## Volume per atom and formation energy computed for crystals of three elements

For 17 crystals of three elements, volume per atom and formation energy were calculated with PBE using the unnamed plane-wave code. The results are given below. The mean atomic mass is not a calculated result. It follows directly from the chemical formula.

```json
[
  {"crystal": "GaB5Sb6 (Cm)", "volume per atom (Å³)": 19.970, "formation energy (eV/atom)": 0.3782, "mean atomic mass (u)": 71.2},
  {"crystal": "In2AuSb3 (P-3m1)", "volume per atom (Å³)": 27.571, "formation energy (eV/atom)": -0.0203, "mean atomic mass (u)": 132.0},
  {"crystal": "ZrSiC2 (P6_3mc)", "volume per atom (Å³)": 13.494, "formation energy (eV/atom)": -0.0351, "mean atomic mass (u)": 35.8},
  {"crystal": "Ag8SO3 (F-43m)", "volume per atom (Å³)": 20.516, "formation energy (eV/atom)": -0.0609, "mean atomic mass (u)": 78.6},
  {"crystal": "KNaIn7 (P3m1)", "volume per atom (Å³)": 30.174, "formation energy (eV/atom)": -0.0849, "mean atomic mass (u)": 96.2},
  {"crystal": "HfWSi2 (P-6m2)", "volume per atom (Å³)": 16.446, "formation energy (eV/atom)": -0.2178, "mean atomic mass (u)": 104.6},
  {"crystal": "Ga3As2P (Imm2)", "volume per atom (Å³)": 22.703, "formation energy (eV/atom)": -0.3729, "mean atomic mass (u)": 65.0},
  {"crystal": "HfSn3S8 (R-3m)", "volume per atom (Å³)": 24.360, "formation energy (eV/atom)": -0.6300, "mean atomic mass (u)": 65.9},
  {"crystal": "LaInAu (P-62m)", "volume per atom (Å³)": 25.896, "formation energy (eV/atom)": -0.7673, "mean atomic mass (u)": 150.2},
  {"crystal": "ZrNb3B8 (P6/mmm)", "volume per atom (Å³)": 9.511, "formation energy (eV/atom)": -0.8026, "mean atomic mass (u)": 38.0},
  {"crystal": "Zr2Ta3N5 (R-3m)", "volume per atom (Å³)": 11.277, "formation energy (eV/atom)": -1.1970, "mean atomic mass (u)": 79.5},
  {"crystal": "Lu3InS4 (Pm-3m)", "volume per atom (Å³)": 20.889, "formation energy (eV/atom)": -1.4325, "mean atomic mass (u)": 96.0},
  {"crystal": "VSn11O24 (Pmm2)", "volume per atom (Å³)": 12.213, "formation energy (eV/atom)": -1.5336, "mean atomic mass (u)": 48.4},
  {"crystal": "NbGeO4 (Cmmm)", "volume per atom (Å³)": 10.885, "formation energy (eV/atom)": -2.0624, "mean atomic mass (u)": 38.3},
  {"crystal": "YCoO3 (P4mm)", "volume per atom (Å³)": 11.072, "formation energy (eV/atom)": -2.0731, "mean atomic mass (u)": 39.2},
  {"crystal": "YNiO3 (Pnma)", "volume per atom (Å³)": 10.769, "formation energy (eV/atom)": -2.1872, "mean atomic mass (u)": 39.1},
  {"crystal": "MgBe3O4 (P3m1)", "volume per atom (Å³)": 8.272, "formation energy (eV/atom)": -2.5525, "mean atomic mass (u)": 14.4}
]
```

The data show a tendency for a higher mean atomic mass to go with a larger volume per atom. HfWSi2 and HfSn3S8 deviate from this tendency. HfWSi2 has the higher mean atomic mass of the two (104.6 u against 65.9 u), yet its volume per atom is smaller than that of HfSn3S8 (16.446 Å³ against 24.360 Å³).

Splitting the table into the 4 crystals that contain indium and the remainder gives mean volumes per atom of 26.133 Å³ and 14.730 Å³, respectively. Volume per atom ranges from 8.272 Å³ for MgBe3O4 to 30.174 Å³ for KNaIn7.